**Crystals with the spinel structure that contain oxygen and their calculated band gaps**

This table reports calculated band gaps for 10 crystals with the spinel structure that contain oxygen. The calculations were made with LDA in FLEUR MaX-R8.1. I took the structures from an earlier relaxation with PBEsol. The mean atomic mass is fixed by the formula of each crystal and is therefore not a calculated result.

| crystal | band gap (eV) | mean atomic mass (u) |
|---|---|---|
| MgRh2O4 | 1.0 | 42.02 |
| KMo2O4 | 0.0 | 42.14 |
| Sc2ZnO4 | 2.9 | 31.33 |
| ZnAl2O4 | 4.0 | 26.19 |
| Mg2TiO4 | 4.5 | 22.92 |
| Mg2SiO4 | 4.9 | 20.10 |
| LiMo2O4 | 0.0 | 37.55 |
| ZnIn2O4 | 1.2 | 51.29 |
| ZnGa2O4 | 2.5 | 38.40 |
| MgIn2O4 | 1.9 | 45.42 |

A larger band gap usually goes with a lower mean atomic mass in this table. The tendency does not hold for MgIn2O4 and LiMo2O4. The band gap is 1.9 eV for MgIn2O4 and 0.0 eV for LiMo2O4, so it is larger for MgIn2O4, whereas the mean atomic mass of MgIn2O4 (45.42 u) is higher than that of LiMo2O4 (37.55 u). ZnIn2O4 and KMo2O4 also depart from the tendency. Although the band gap of ZnIn2O4 is larger, at 1.2 eV compared with 0.0 eV for KMo2O4, its mean atomic mass (51.29 u) is higher than that of KMo2O4 (42.14 u). The band gap decreases steadily along ZnAl2O4 4.0 eV, ZnGa2O4 2.5 eV, ZnIn2O4 1.2 eV, where only one element changes, descending one group.